### Table of formation energy and lattice parameter a for crystals of space group P-6m2 that contain selenium

Listed here are the formation energy and lattice parameter a of 11 crystals of space group P-6m2 that contain selenium. All values were obtained from rVV10 calculations run in the unnamed code.

<table>
<tr><th>crystal</th><th>formation energy (eV/atom)</th><th>a (Å)</th></tr>
<tr><td>ZnPbSe2</td><td>-0.37</td><td>4.0972</td></tr>
<tr><td>NbW2MoSe8</td><td>-0.57</td><td>3.3907</td></tr>
<tr><td>MgGeSe2</td><td>-0.52</td><td>4.1943</td></tr>
<tr><td>MgSnSe2</td><td>-0.63</td><td>4.2297</td></tr>
<tr><td>Ga2TeSe</td><td>-0.42</td><td>4.0246</td></tr>
<tr><td>HgGeSe2</td><td>0.03</td><td>4.2273</td></tr>
<tr><td>TaCoTe2Se2</td><td>-0.36</td><td>3.5731</td></tr>
<tr><td>W3SnSe4S4</td><td>-0.48</td><td>3.2643</td></tr>
<tr><td>MgPbSe2</td><td>-0.64</td><td>4.2869</td></tr>
<tr><td>CdSnSe2</td><td>-0.28</td><td>4.2969</td></tr>
<tr><td>WSeS</td><td>-0.67</td><td>3.2794</td></tr>
</table>

In terms of formation energy, HgGeSe2 comes out on top with 0.03 eV/atom, and WSeS at the bottom with -0.67 eV/atom. No clear relation between lattice parameter a and formation energy is seen in this table. The 3 crystals that contain magnesium have a mean formation energy of -0.60 eV/atom. For the remaining crystals it is -0.39 eV/atom.